Crystals of space group I4/mmm that contain arsenic and their calculated mean nearest-neighbour distance and density

I ran PET-OMAD-S calculations in UPET for 11 crystals of space group I4/mmm that contain arsenic, and the table gives the resulting mean nearest-neighbour distance and density. The mean atomic mass is not a result of the calculations. It follows directly from the formula.

| crystal | mean atomic mass (u) | mean nearest-neighbour distance (Å) | density (g/cm³) |
|---|---|---|---|
| Na4AsI | 49.0 | 3.135 | 2.62 |
| CsZr2As2 | 93.0 | 2.934 | 5.08 |
| Li4AsI | 38.3 | 2.802 | 2.90 |
| SrAg2As2 | 90.6 | 2.775 | 6.99 |
| BaPd2As2 | 100.0 | 2.731 | 8.04 |
| Sr4As2O | 73.8 | 2.714 | 4.59 |
| SrPd2As2 | 90.1 | 2.694 | 7.68 |
| LiAu2As2 | 110.1 | 2.693 | 8.97 |
| BaRh2As2 | 98.6 | 2.627 | 7.89 |
| BaRu2As2 | 97.9 | 2.619 | 7.81 |
| CaRu2As2 | 78.4 | 2.576 | 7.34 |

Of the crystals listed, LiAu2As2 has the highest density, at 8.97 g/cm³, while Na4AsI has the lowest, at 2.62 g/cm³. The mean atomic mass and the density broadly rise together. Crystals with a higher mean atomic mass mostly also have a higher density.

An exception is CsZr2As2: its mean atomic mass (93.0 u) is higher than that of SrPd2As2 (90.1 u), yet its density (5.08 g/cm³) is lower than that of SrPd2As2 (7.68 g/cm³). Although its atoms are heavier, CsZr2As2 is the less dense of the two. The reason is its larger volume per atom, 30.4 Å³ compared with 19.5 Å³ for SrPd2As2, since density is mean atomic mass over volume per atom. A mean density of 7.91 g/cm³ is found for the 3 crystals that contain barium, compared with 5.77 g/cm³ for the remainder.